### Computed density of states near the Fermi level and minimum optical phonon frequency for crystals of three elements

Listed below are 19 crystals of three elements with their density of states near the Fermi level and minimum optical phonon frequency, each worked out in the unnamed code with r2SCAN.

```
crystal	structure	DOS within 0.2 eV of the Fermi level (states/eV per atom)	min. optical phonon at Γ (cm⁻¹)
HfCu2P2	P-3m1	0.1	110
Si4GeC3	P-43m	0.1	216
In3AsN2	I-4m2	0.1	63
AlCuPd2	I4/mmm	0.2	119
BaNbO3	cubic perovskite	0.3	136
ScWO4	Cmmm	0.3	116
AlInAu6	P4/mmm	0.3	35
BaPtSi3	I4mm	0.3	118
InNi3N	Pm-3m	0.3	122
LaWO4	Cmmm	0.4	-83
Y3InN	Pm-3m	0.4	113
LuWO4	Cmmm	0.4	52
Sc3InN	Pm-3m	0.5	154
TaSiC2	P-4m2	0.5	200
CuSiP2	I-42d	0.5	109
AlInPt6	P4/mmm	0.7	70
AlInIr6	P4/mmm	1.0	67
AlCuRu2	Heusler	1.2	156
Er3InN	Pm-3m	1.5	97
```

Knowing the minimum optical phonon frequency of a crystal here tells you little about its density of states near the Fermi level. Negative values in the phonon table are how imaginary frequencies are written here. When one appears, the structure is not stable in the form shown.